# Table of formation energy, maximum zone-centre phonon frequency without LO shift and minimum optical phonon frequency for crystals that contain aluminium

This table collects calculated formation energy, maximum zone-centre phonon frequency without LO shift and minimum optical phonon frequency for 20 crystals that contain aluminium, obtained with MACE-MPA-0 in MACE.

\begin{tabular}{lrrrr}
\hline
crystal & structure & formation energy (eV/atom) & max. phonon at Γ, no LO shift (cm⁻¹) & min. optical phonon at Γ (cm⁻¹) \\
\hline
LiAl7 & P-6m2 & -0.006 & 337.06 & 35 \\
TaAl3Ag2 & P4mm & -0.035 & 266.08 & 47 \\
InAlSb2 & P-4m2 & -0.139 & 280.15 & 54 \\
AlGaBAs3 & C222\_1 & -0.143 & 398.04 & 80 \\
Al3Ga2InSb6 & Pm & -0.153 & 292.56 & 40 \\
GaAlSb2 & R3m & -0.168 & 280.73 & 50 \\
Al2SbAs & P-4m2 & -0.293 & 310.35 & 81 \\
AlNiBN & P4/nmm & -0.351 & 1258.67 & -340 \\
NbMnAlCo & F-43m & -0.354 & 321.83 & 211 \\
AlNi2As & Pmc2\_1 & -0.387 & 309.25 & 105 \\
Al2Ga2SbP3 & Pm & -0.418 & 414.79 & 70 \\
CaAlGe & P-6m2 & -0.438 & 344.14 & -69 \\
Al3GaIn2P6 & Cm & -0.446 & 420.03 & 66 \\
AlGaRu2 & P4/mmm & -0.483 & 293.57 & 123 \\
Al6As3P2N & P3m1 & -0.520 & 693.32 & 50 \\
YAlN2 & Pmmn & -1.271 & 598.38 & -315 \\
Sc3Al2GaN6 & Pmm2 & -1.323 & 673.48 & -70 \\
Ta2Al3N3O4 & I-4m2 & -1.515 & 938.86 & -291 \\
Y3Sc2AlN6 & C2/m & -1.560 & 595.67 & -311 \\
SrAl2PbO6 & R32 & -2.427 & 677.56 & -141 \\
\hline
\end{tabular}

Among these crystals, the formation energy is highest for LiAl7 (-0.006 eV/atom) and lowest for SrAl2PbO6 (-2.427 eV/atom). The maximum zone-centre phonon frequency without LO shift tends to fall as the formation energy rises across the table. The tendency does not hold for AlGaBAs3 and AlGaRu2. Although AlGaBAs3 has a higher formation energy, -0.143 eV/atom against -0.483 eV/atom, its maximum zone-centre phonon frequency without LO shift of 398.04 cm⁻¹ is higher than the 293.57 cm⁻¹ of AlGaRu2. Another exception concerns AlNiBN and Y3Sc2AlN6. The formation energy of AlNiBN is higher (-0.351 eV/atom against -1.560 eV/atom), but its maximum zone-centre phonon frequency without LO shift is higher (1258.67 cm⁻¹ against 595.67 cm⁻¹ for Y3Sc2AlN6). AlNiBN and NbMnAlCo have nearly the same formation energy (-0.351 eV/atom and -0.354 eV/atom) but clearly different maximum zone-centre phonon frequencies without LO shift (1258.67 cm⁻¹ and 321.83 cm⁻¹). Crystals that contain nitrogen, 6 in number, have a mean formation energy of -1.090 eV/atom, while the rest average -0.421 eV/atom. Phonon frequencies below zero in this table stand for imaginary frequencies. Their presence means that the structure is not stable as given.